Calculated defect formation energy and maximum shift of a host atom of oxygen vacancies

Listed here are defect formation energy and maximum shift of a host atom for 13 oxygen vacancies. They were obtained from calculations with SevenNet 0.13.0 at the SevenNet-l3i5+D3(BJ) level.

```
crystal    crystal structure                                               defect  defect formation energy (eV)  max. shift of a host atom (Å)
KNbO3                   Amm2            O vacancy (5-fold site), cell of 29 atoms                           5.2                            0.2
Zn3AlGaO6                R3m            O vacancy (site 6 of 6), cell of 32 atoms                           4.9                            0.6
Zr2N2O                P2_1/m                          O vacancy, cell of 39 atoms                           4.0                            0.5
La2LuY3O9               P3m1            O vacancy (site 8 of 9), cell of 44 atoms                           7.0                            0.1
ZrTi3O8                   P1            O vacancy (site 6 of 8), cell of 23 atoms                           5.1                            0.4
CeSO                    P3m1            O vacancy (site 2 of 3), cell of 35 atoms                           5.1                            0.3
MgZnO2                    Cm            O vacancy (site 5 of 6), cell of 23 atoms                           4.7                            0.2
Zr2SiGeO8                I-4           O vacancy (next to 1 Ge), cell of 23 atoms                           3.9                            0.4
MgSnO2                P2_1/m  O vacancy (next to 3 Mg and 1 Sn), cell of 31 atoms                           4.6                            0.4
AlGaIn2O6                 Cm           O vacancy (next to 3 In), cell of 29 atoms                           2.6                            0.5
ScGa3O6                   Cm           O vacancy (next to 3 Ga), cell of 29 atoms                           4.5                            0.4
ZrHf3O8                 Pmmm            O vacancy (site 4 of 4), cell of 23 atoms                           7.4                            0.1
BaSrTi2O6                R3m            O vacancy (5-fold site), cell of 29 atoms                           5.2                            0.3
```

Crystals with a higher defect formation energy tend to have a smaller maximum shift of a host atom, though not in every case. A counterexample is the O vacancy in Zn3AlGaO6 against the O vacancy in Zr2SiGeO8: its defect formation energy is higher (4.9 eV against 3.9 eV), but its maximum shift of a host atom of 0.6 Å is larger than the 0.4 Å of the O vacancy in Zr2SiGeO8. Of the crystals listed, the O vacancy in ZrHf3O8 has the highest defect formation energy, at 7.4 eV, and the O vacancy in AlGaIn2O6 the lowest, at 2.6 eV. The mean defect formation energy is 4.0 eV over the 3 crystals that contain gallium and 5.2 eV over all other entries. Energies are for neutral defects, with the pure elements as the source and sink of exchanged atoms.